## Crystals that contain iodine and their computed density, volume per atom and band gap

For 11 crystals that contain iodine I ran vdW-DF-cx calculations in SIESTA. The table shows the resulting density, volume per atom and band gap. The average atomic mass is fixed by the formula, so it doesn't depend on the calculations.

| crystal | structure | density (g/cm³) | volume per atom (Å³) | band gap (eV) | mean atomic mass (u) |
|---|---|---|---|---|---|
| Ba2I2O | Ibam | 5.2 | 35.0 | 3.35 | 108.9 |
| Li4HI3 | Pm-3m | 3.5 | 24.5 | 3.33 | 51.2 |
| Cd2I3Cl | R-3m | 5.3 | 33.5 | 1.90 | 106.8 |
| CsPbI3 | cubic perovskite | 4.8 | 49.9 | 1.28 | 144.2 |
| Rb2TeI6 | Fm-3m | 4.5 | 43.1 | 0.87 | 117.8 |
| TaIN | P3m1 | 9.3 | 19.1 | 0.00 | 107.3 |
| SnI4 | P2/c | 5.6 | 37.3 | 0.00 | 125.3 |
| NiI2 | CdI2 type | 6.0 | 28.8 | 0.00 | 104.2 |
| CoI2 | CdI2 type | 6.4 | 26.8 | 0.00 | 104.2 |
| GaCuI2Br2 | C2/m | 5.4 | 27.9 | 0.00 | 91.1 |
| VInP2I2 | P-6m2 | 5.2 | 25.7 | 0.00 | 80.3 |

Of all the entries, CsPbI3 comes out with the largest volume per atom (49.9 Å³), while the smallest volume per atom belongs to TaIN (19.1 Å³). In general, the mean atomic mass and the volume per atom go up together here. Where the mean atomic mass is higher, the volume per atom tends to be larger too. One case that doesn't fit is TaIN compared with GaCuI2Br2. The mean atomic mass of TaIN is 107.3 u and that of GaCuI2Br2 is 91.1 u, but the volume per atom of TaIN (19.1 Å³) is smaller than the 27.9 Å³ of GaCuI2Br2.